For 13 crystals of space group Cm we calculated the band gap, density and effective electron mass with PBE, using VASP, and collected the results in the table below.

| crystal | band gap (eV) | density (g/cm³) | electron mass (mₑ) |
|---|---|---|---|
| BiSb3PClO4 | 0.6 | 6.362 | 0.3 |
| LuTa2AlSe8 | 0.5 | 6.172 | 0.6 |
| MgCdSn3Se5 | 0.4 | 5.697 | 0.2 |
| Cu3I2Br | 0.8 | 5.458 | 0.2 |
| Cd6TeSe4S | 0.3 | 5.272 | 0.1 |
| Al2InSbAs2 | 0.6 | 4.432 | 0.1 |
| Zn4Ge3SnO12 | 2.0 | 4.400 | 0.3 |
| Ag2P2Te3S3 | 0.7 | 4.384 | 1.2 |
| CsRbSnI4Br2 | 0.7 | 4.092 | 0.4 |
| MgZnSi2O6 | 3.1 | 4.086 | 0.4 |
| Y4S5O | 1.9 | 3.993 | 0.6 |
| Al3InSb2P2 | 0.8 | 3.915 | 0.3 |
| Al2Ga3BP6 | 1.2 | 3.336 | 0.3 |

As a rule, the band gap is smaller where the density is higher. This is a tendency, not a strict law. BiSb3PClO4 and Cd6TeSe4S are an example where the tendency fails: the density of BiSb3PClO4 is higher (6.362 g/cm³ against 5.272 g/cm³), and still its band gap, 0.6 eV, is larger than the 0.3 eV found for Cd6TeSe4S. Compare Zn4Ge3SnO12 with Al3InSb2P2 as well: Zn4Ge3SnO12 has the higher density of the two, 4.400 g/cm³ against 3.915 g/cm³, and still its band gap, 2.0 eV, is larger than the 0.8 eV found for Al3InSb2P2. Of the crystals listed, BiSb3PClO4 has the highest density (6.362 g/cm³) and Al2Ga3BP6 the lowest (3.336 g/cm³). Some of the crystals listed exist only on paper. Calculations like these do not show which of them can be made.